## Point defects in crystals that contain molybdenum: maximum gap near the Fermi level, change in volume per atom and distance to the site's neighbours

This brief covers 12 point defects in crystals that contain molybdenum. For each, it gives maximum gap near the Fermi level, change in volume per atom and distance to the site's neighbours. The values come from LDA calculations run in CP2K 2026.2.

| crystal | crystal structure | defect | max. gap near the Fermi level (eV) | change in volume (%) | mean distance to neighbours (Å) |
|---|---|---|---|---|---|
| MoTeS | Cm | Sc-doped, cell of 27 atoms | 0.613 | 1.0 | 2.736 |
| Mo4Te6SeS | Pm | 8.33% Sb | 0.257 | −1.8 | 2.707 |
| Mo2SeS3 | P3m1 | 8.33% Sb | 0.376 | 1.6 | 2.705 |
| MoSe2 | P6_3/mmc | Mg-doped, cell of 24 atoms | 0.338 | 1.3 | 2.593 |
| Mo4Te5S3 | Pm | As-doped, cell of 24 atoms | 0.343 | −0.5 | 2.521 |
| Mo3SeS5 | Cm | 20% Cl | 0.472 | 0.8 | 2.515 |
| Mo2TeSe2S | P3m1 | 12.5% Cl | 0.317 | −0.5 | 2.510 |
| MoTeSe | P6_3mc | Cl-doped, +1% biaxial strain in the (0001) plane, cell of 24 atoms | 0.403 | −0.5 | 2.480 |
| MoSeS | P-6m2 | 12.5% P | 0.415 | −1.2 | 2.414 |
| Mo4Se5S3 | P3m1 | 6.67% P | 0.445 | −1.5 | 2.410 |
| Mo2Se3S | P3m1 | P-doped, cell of 24 atoms | 0.204 | −0.9 | 2.401 |
| MoS2 | P6_3/mmc | 6.25% P | 0.377 | −1.0 | 2.398 |

Knowing the change in volume per atom of a crystal here says little about its maximum gap near the Fermi level.